### Computed density and band gap of crystals of space group I-42m that contain phosphorus

In the following table you will find 12 crystals of space group I-42m that contain phosphorus together with their density and band gap. All of these numbers were calculated with PBEsol in Quantum ESPRESSO.

| crystal | density (g/cm³) | band gap (eV) |
|---|---|---|
| Al2GaInP4 | 3.505 | 1.5 |
| AlGa2InP4 | 3.941 | 1.4 |
| Li2AgPSe4 | 4.308 | 1.2 |
| AlIn3P4 | 4.292 | 1.2 |
| B4AsP3 | 3.640 | 1.1 |
| NiSi3P4 | 3.212 | 0.3 |
| Re3P | 17.773 | 0.0 |
| Al2GaPN4 | 3.966 | 0.0 |
| W3P | 16.797 | 0.0 |
| Nb3P | 8.002 | 0.0 |
| In8As7P | 5.495 | 0.0 |
| Mo3P | 9.296 | 0.0 |

Of all the crystals here, Re3P has the highest density (17.773 g/cm³), while NiSi3P4 has the lowest (3.212 g/cm³). Crystals with a higher density mostly have a smaller band gap. Compare AlGa2InP4 with NiSi3P4. Although AlGa2InP4 has the higher density, 3.941 g/cm³ against 3.212 g/cm³, its band gap of 1.4 eV is larger than that of NiSi3P4, 0.3 eV. Compare AlGa2InP4 with Al2GaPN4. With 3.941 g/cm³ and 3.966 g/cm³, the two are almost alike in density, yet the band gap is 1.4 eV for AlGa2InP4 and 0.0 eV for Al2GaPN4. The 4 crystals that contain aluminium have a mean density of 3.926 g/cm³, the others one of 8.565 g/cm³.

Measured band gaps are usually larger than those calculated with PBEsol.